## Crystals that contain beryllium: static permittivity, formation energy and electronic permittivity

The static permittivity, formation energy and electronic permittivity of 13 crystals that contain beryllium were calculated with PBEsol, using VASP 6.6.1, and are given in the table.

| crystal | structure | static relative permittivity | formation energy (eV/atom) | electronic relative permittivity |
|---|---|---|---|---|
| ZnBeCdTe3 | Cc | 10.9 | -0.353 | 8.5 |
| Zn3BeTe4 | P3m1 | 10.3 | -0.360 | 8.4 |
| Mg3Be2CdTe6 | Cm | 9.0 | -0.542 | 6.8 |
| Be3CdSe3S | R3m | 9.0 | -0.707 | 6.3 |
| Be4CdSe4S | Imm2 | 8.7 | -0.748 | 6.3 |
| Zn3BeS4 | P-43m | 8.6 | -0.869 | 5.9 |
| MgBeCdS3 | P3m1 | 8.6 | -0.930 | 5.2 |
| Zn3BeS4 | P3m1 | 8.5 | -0.847 | 5.8 |
| Be5CdSe6 | P3m1 | 8.5 | -0.691 | 6.5 |
| Be3CdSeS3 | P3m1 | 8.4 | -0.822 | 5.9 |
| BeSe | zinc blende | 7.7 | -0.801 | 6.1 |
| BeSeO4 | I-4 | 5.0 | -1.388 | 2.8 |
| BeMoO4 | F-43m | 4.4 | -2.291 | 2.6 |

Formation energy is highest for ZnBeCdTe3 (-0.353 eV/atom) and lowest for BeMoO4 (-2.291 eV/atom). Formation energy tends to be higher where electronic permittivity is higher. One exception: the electronic permittivity of Zn3BeS4 (P-43m) is higher than that of Zn3BeS4 (P3m1), 5.9 against 5.8, yet its formation energy, -0.869 eV/atom, is lower than -0.847 eV/atom. The 3 crystals that contain tellurium have a mean formation energy of -0.418 eV/atom, the rest -1.009 eV/atom.